Computed data for crystals that contain oxygen: densities of states at the Fermi level

The table lists the calculated densities of states at the Fermi level of 13 crystals that contain oxygen, obtained with r2SCAN in VASP 6.6.1. Prior to these calculations, the structures were relaxed with PBEsol. Mean atomic masses are taken from the formulas, not from the calculations.

| crystal | structure | DOS at the Fermi level (states/eV per atom) | mean atomic mass (u) |
|---|---|---|---|
| GeO2 | fluorite | 0.01 | 34.88 |
| Sb2O5 | Cmmm | 0.02 | 46.22 |
| Ti2S3O | Amm2 | 0.06 | 34.65 |
| Ca2TiTaO6 | Fm-3m | 0.21 | 40.50 |
| WO2 | P4_2/mnm | 0.23 | 71.95 |
| BaSrNb2O6 | P4/mmm | 0.25 | 50.68 |
| TiTaPb2O6 | Fm-3m | 0.27 | 73.92 |
| BaSrV2O6 | P4/mmm | 0.35 | 42.28 |
| Bi2O5 | Cmmm | 0.36 | 71.14 |
| V2CO | R-3m | 0.49 | 32.47 |
| NbO2 | P4_2/mnm | 0.49 | 41.63 |
| La2AlRuO6 | R-3 | 0.52 | 50.19 |
| La2AlFeO6 | R-3 | 0.84 | 45.66 |

No clear relation between mean atomic mass and density of states at the Fermi level appears in these data. The density of states at the Fermi level ranges from 0.01 states/eV per atom for GeO2 to 0.84 states/eV per atom for La2AlFeO6. Nearly equal mean atomic mass does not imply similar density of states at the Fermi level: Sb2O5 and La2AlFeO6 have 46.22 u and 45.66 u, but 0.02 states/eV per atom and 0.84 states/eV per atom.